The table below lists the density and mean nearest-neighbour distance of 14 crystals of space group P-3m1, calculated with SevenNet-l3i5 in SevenNet. The mean atomic mass is not a product of the calculations. It is fixed by the chemical formula.

```
crystal       density (g/cm³)  mean atomic mass (u)  mean nearest-neighbour distance (Å)
LaAl2Pb2                6.983                 121.5                                 2.95
TaAl                    9.943                 104.0                                 2.80
MnFeTe2                 7.222                  91.5                                 2.76
Ta2Nb4C3                9.956                  85.5                                 2.20
Ba8S7O                  4.364                  83.7                                 3.10
Ce2SnO6                 7.066                  55.0                                 2.28
TiMo5N6                 8.291                  51.0                                 2.16
Hf3Nb3Al6C10            7.100                  49.8                                 2.11
ZnCu2SnO4               5.689                  46.9                                 1.92
Sr3Zr2NbO9              5.239                  45.5                                 2.24
AlGa2InO6               5.697                  37.7                                 1.98
HfAl4C4                 5.216                  37.2                                 2.04
MgCu2SiO4               4.648                  30.4                                 1.88
Li2MnN2                 3.771                  19.4                                 1.97
```

- Ba8S7O shows the largest mean nearest-neighbour distance, 3.10 Å, whereas MgCu2SiO4 shows the smallest, 1.88 Å.
- There is a general tendency for the mean nearest-neighbour distance to be larger in crystals whose mean atomic mass is higher.
- ZnCu2SnO4 and HfAl4C4 run against this tendency. ZnCu2SnO4 has the higher mean atomic mass of the two (46.9 u against 37.2 u), yet its mean nearest-neighbour distance is smaller (1.92 Å against 2.04 Å).